Films with (001) faces that contain oxygen: electron affinity and ionisation energy

Here are calculated values for 8 films with (001) faces that contain oxygen, covering electron affinity and ionisation energy, obtained with HSE06@PBE using GPAW. The crystal structures were relaxed beforehand with PBEsol.

| crystal | crystal structure | film | electron affinity (eV) | ionisation energy (eV) |
|---|---|---|---|---|
| SiO2(001) | rutile | 8.1 Å | 3.7 | 8.2 |
| Ba2SnO4(001) | I4/mmm | 6.6 Å | 1.1 | 4.9 |
| GeSnO4(001) | P2_1/c | 4.9 Å | 6.2 | 8.7 |
| CaO(001) | rock salt | 9.6 Å | 1.0 | 5.3 |
| LiInO2(001) | I4_1/amd | 7.0 Å | 4.1 | 6.4 |
| MgO(001) | – | 8 Å, Mg at the surface | 1.4 | 6.5 |
| Zr3Sn2O10(001) | – | 8 Å, Sn at the surface | 4.1 | 7.4 |
| MgWO4(001) | P2/c | 9.9 Å | 3.4 | 8.4 |

As a rough rule in this table, the electron affinity is larger for crystals whose ionisation energy is higher, although not every pair follows it. The trend breaks for MgWO4(001) relative to LiInO2(001), where a higher ionisation energy (8.4 eV rather than 6.4 eV) comes with an electron affinity that is smaller, namely 3.4 eV rather than 4.1 eV. The ionisation energy is highest for GeSnO4(001), at 8.7 eV, and lowest for Ba2SnO4(001), at 4.9 eV.